Below are the band gap and effective hole mass for 13 crystals that contain scandium. I computed every value with r2SCAN in VASP. I used structures relaxed beforehand with PBEsol.

| crystal | band gap (eV) | hole mass (mₑ) |
|---|---|---|
| LaLuSc2O6 (R32) | 4.5 | 0.84 |
| YScO3 (R-3c) | 4.4 | 0.79 |
| LaScNb2O8 (Cm) | 3.3 | 3.46 |
| ScNbPb2O6 (Amm2) | 3.0 | 0.59 |
| Na2ScInF6 (Fm-3m) | 2.7 | 1.01 |
| ScAlInN3 (Imm2) | 2.4 | 0.55 |
| ScGaInN3 (P3m1) | 2.1 | 0.67 |
| Y2ScInN4 (C2/m) | 1.3 | 0.64 |
| YSc2InN4 (I-4m2) | 1.2 | 0.43 |
| Sc5InN6 (P2/m) | 0.9 | 0.47 |
| Sc3AlN4 (C2/m) | 0.6 | 0.39 |
| YSc2N3 (Immm) | 0.4 | 0.36 |
| CaSc2Sn2 (P4mm) | 0.3 | 0.59 |

The effective hole mass and the band gap tend to rise together in this table, although a few rows break the pattern. CaSc2Sn2 and YSc2InN4 do not fit the trend: effective hole mass 0.59 mₑ against 0.43 mₑ, yet band gap 0.3 eV against 1.2 eV, so the band gap of CaSc2Sn2 is smaller. LaScNb2O8 has the largest effective hole mass in the table (3.46 mₑ), and YSc2N3 has the smallest effective hole mass (0.36 mₑ).